Here are electron affinity, ionisation energy and band gap of 10 films with (110) faces. Every number comes from an LDA calculation in PySCF. The structures had been relaxed with PBEsol beforehand.

| crystal | crystal structure | film | electron affinity (eV) | ionisation energy (eV) | band gap (eV) |
|---|---|---|---|---|---|
| AgGaS2(110) | I-42d | 6.0 Å | 4.368 | 6.13 | 1.76 |
| CdSe(110) | zinc blende | 4.3 Å | 3.954 | 5.86 | 1.91 |
| CsCl(110) | CsCl type | 5.8 Å | 1.273 | 5.56 | 4.28 |
| Cd2SeS(110) | – | 8 Å, S at the surface | 5.209 | 5.48 | 0.27 |
| GaP(110) | zinc blende | 11.5 Å | 4.448 | 5.43 | 0.98 |
| CsI(110) | rock salt | 8.1 Å | 2.036 | 5.16 | 3.12 |
| InAs(110) | zinc blende | 10.7 Å | 4.377 | 4.95 | 0.57 |
| SnSe(110) | rock salt | 8.4 Å | 4.167 | 4.78 | 0.62 |
| PbTe(110) | rock salt | 11.4 Å | 4.545 | 4.73 | 0.18 |
| Pb2TeS(110) | P4/mmm | 12.6 Å | 4.144 | 4.62 | 0.48 |

Crystals with a larger band gap tend to have a smaller electron affinity, though not without exceptions. GaP(110) and Pb2TeS(110) do not fit the tendency. The band gap of GaP(110) is larger (0.98 eV against 0.48 eV), while its electron affinity is larger (4.448 eV against 4.144 eV). The largest band gap in the table belongs to CsCl(110) (4.28 eV), the smallest to PbTe(110) (0.18 eV).